**Calculated density of states near the Fermi level, net spin moment per atom and degree of spin polarisation near the Fermi level for crystals that contain silicon**

This table holds the density of states near the Fermi level, net spin moment per atom and degree of spin polarisation near the Fermi level of 14 crystals that contain silicon, calculated with revTPSS in VASP 6.6.1. I did not relax the structures with the method used for these numbers. They were relaxed with PBEsol first. Mean atomic mass is taken from the formula and is not an output of the runs.

```
crystal	structure	DOS within 0.2 eV of the Fermi level (states/eV per atom)	net moment per atom (μB)	degree of spin polarisation (%)	mean atomic mass (u)
Co3Pd2PtSi3	Amm2	0.79	0.3	54.46	74.3
La2MnFeSi2	P-4m2	0.91	0.3	51.46	74.1
Co3Pd3Si2Ge	Pm	0.66	0.3	49.38	69.4
Fe2NiSi	F-43m	0.77	1.2	44.24	49.6
Fe2Si	P6_3/mmc	0.85	1.1	42.64	46.6
HfCoSi	half-Heusler	1.17	0.3	40.24	88.5
Hf2CoNiSi2	R3m	1.05	0.1	34.32	88.5
Sc2MnFeSi2	P-4m2	0.80	0.5	32.65	42.8
Co3Pd2RuSi3	Amm2	0.64	0.3	30.54	63.9
Zr2VRu3Si3	Amm2	0.59	0.2	20.36	69.0
VNi2Pd3SiGe2	Pm	0.61	0.2	19.36	73.4
VPt4Si3	Pm	0.49	0.2	14.55	114.4
MnCdCoSi	P4mm	0.38	0.6	2.40	63.6
VNi2PtSi4	Pm	0.48	0.1	0.19	59.5
```

As a rule in this table, a higher degree of spin polarisation near the Fermi level goes together with a higher density of states near the Fermi level. An exception is Co3Pd2PtSi3: its degree of spin polarisation near the Fermi level is higher than that of HfCoSi (54.46 % against 40.24 %), yet its density of states near the Fermi level is lower (0.79 states/eV per atom against 1.17 states/eV per atom). I get the highest degree of spin polarisation near the Fermi level for Co3Pd2PtSi3, at 54.46 %, and the lowest degree of spin polarisation near the Fermi level for VNi2PtSi4, at 0.19 %. These are calculated results only. They do not show whether all the crystals can be made, and some have never existed except on paper.